Point defects in crystals that contain silicon: calculated maximum gap near the Fermi level, outward shift of the neighbours and maximum shift of a host atom

I calculated the maximum gap near the Fermi level, outward shift of the neighbours and maximum shift of a host atom of 7 point defects in crystals that contain silicon with PBEsol, using Quantum ESPRESSO 7.5, and collect the results in the table below.

```
crystal,crystal structure,defect,max. gap near the Fermi level (eV),mean outward shift of neighbours (Å),max. shift of a host atom (Å)
Si2GeN4,Pm,"Si vacancy (site 3 of 4), cell of 27 atoms",2.727,0.117,0.166
SiGe5N8,F-43m,"N vacancy (next to 4 Ge), cell of 27 atoms",0.866,-0.007,0.161
Ge2SiN4,Pm,"Si-on-Ge antisite (site 2 of 4), cell of 28 atoms",2.929,-0.078,0.085
Na2SiO3,Cmc2_1,"O vacancy (4-fold site), cell of 35 atoms",3.379,-0.224,0.308
SiO2,C222_1,"O vacancy (site 1 of 3), cell of 35 atoms",5.370,-0.313,0.854
ZrSiO4,Imm2,"O vacancy (site 2 of 4), cell of 35 atoms",4.383,-0.339,0.343
ZrSi3O8,P3,"O vacancy (site 3 of 4), cell of 35 atoms",4.795,-0.364,0.432
```

As a rule, though not without exception, a crystal with a larger maximum shift of a host atom also has a larger maximum gap near the Fermi level here. I find a departure from this tendency in the Si vacancy in Si2GeN4 and the Si-on-Ge antisite in Ge2SiN4. The maximum shift of a host atom is 0.166 Å for the Si vacancy in Si2GeN4 and 0.085 Å for the Si-on-Ge antisite in Ge2SiN4, so it is larger for the Si vacancy in Si2GeN4, yet the maximum gap near the Fermi level of the Si vacancy in Si2GeN4, 2.727 eV, is smaller than the 2.929 eV of the Si-on-Ge antisite in Ge2SiN4.